Calculated surface energy and minimum direct gap for films with (010) faces

Using SIESTA 5.4.2 with vdW-DF-cx, the surface energy and minimum direct gap of 6 films with (010) faces were calculated, and they are listed in the following table.

| crystal | crystal structure | film | surface energy (J/m²) | minimum direct gap (eV) |
|---|---|---|---|---|
| CdSb(010) | Pbca | 12.4 Å | 0.49 | 0.7 |
| ZnWO4(010) | P2/c | 5.8 Å | 0.64 | 3.5 |
| CaZnF4(010) | Cmmm | 3.5 Å | 0.82 | 3.8 |
| TiSiO4(010) | Cmmm | 6.3 Å | 1.18 | 1.4 |
| SiGeO4(010) | Cmmm | 6.2 Å | 1.21 | 2.1 |
| ZrO2(010) | P2_1/c | 7.9 Å | 2.71 | 2.3 |

Comparing the minimum direct gap with the surface energy across the table reveals no clear pattern. Among these crystals, the minimum direct gap is largest for CaZnF4(010) (3.8 eV) and smallest for CdSb(010) (0.7 eV).